For 8 crystals of three elements I have computed the density, bulk modulus, transverse speed of sound and formation energy with PBE, using VASP. The results are collected in the table below.

| crystal | structure | density (g/cm³) | bulk modulus (GPa) | transverse speed of sound (km/s) | formation energy (eV/atom) |
|---|---|---|---|---|---|
| NbWO4 | Cmmm | 8.092 | 257.6 | 3.871 | −2.19 |
| Si3GeO8 | Cmmm | 4.665 | 252.6 | 6.179 | −2.35 |
| HfWO4 | P2_1 | 10.618 | 236.5 | 2.994 | −2.52 |
| ZrSiO4 | Cmmm | 4.810 | 230.9 | 5.015 | −2.83 |
| Al4Co3Rh | Im-3m | 6.624 | 182.8 | 4.018 | −0.70 |
| NiCu2Pt | C2/m | 12.454 | 182.2 | 2.344 | −0.10 |
| Cd2TeSe | P4/mmm | 6.812 | 53.0 | 1.836 | −0.35 |
| Na6BrCl5 | Cmmm | 2.305 | 23.4 | 2.451 | −1.80 |

Of the crystals in the table, NbWO4 has the highest bulk modulus, 257.6 GPa, and Na6BrCl5 the lowest, 23.4 GPa. By and large, bulk modulus and transverse speed of sound move in the same direction in this table. Consider NbWO4 and ZrSiO4. The bulk modulus is 257.6 GPa for NbWO4 and 230.9 GPa for ZrSiO4, so NbWO4 has the higher bulk modulus. Its transverse speed of sound, however, is lower: 3.871 km/s, as against 5.015 km/s.

I note that volumes from PBE tend to be slightly larger than measured ones, which makes the densities slightly too low.